Below are elastic constant C33 and lattice thermal conductivity at 300 K for 6 crystals of space group P-4m2 that contain nitrogen. They come from calculations with PET-OMat-S, carried out in UPET. The mean atomic mass column comes from the formulas, not from the calculations.

| crystal | mean atomic mass (u) | C33 (GPa) | lattice thermal conductivity at 300 K (W/(m K)) |
|---|---|---|---|
| ScAl5N6 | 22.0 | 271.43 | 103 |
| ScAlGa2N4 | 33.4 | 236.81 | 60 |
| ScGa5N6 | 39.8 | 240.67 | 73 |
| YGaN2 | 46.7 | 156.07 | 23 |
| ScInN2 | 46.9 | 161.91 | 56 |
| GaInN2 | 53.1 | 208.07 | 88 |

Crystals with a higher elastic constant C33 tend to have a higher lattice thermal conductivity at 300 K as well, though not in every case. Compare ScAlGa2N4 and GaInN2: elastic constant C33 236.81 GPa and 208.07 GPa, lattice thermal conductivity at 300 K 60 W/(m K) and 88 W/(m K). Here the crystal with the higher elastic constant C33 has the lower lattice thermal conductivity at 300 K, against the trend. Of all entries, ScAl5N6 shows the highest elastic constant C33 (271.43 GPa) and YGaN2 the lowest (156.07 GPa).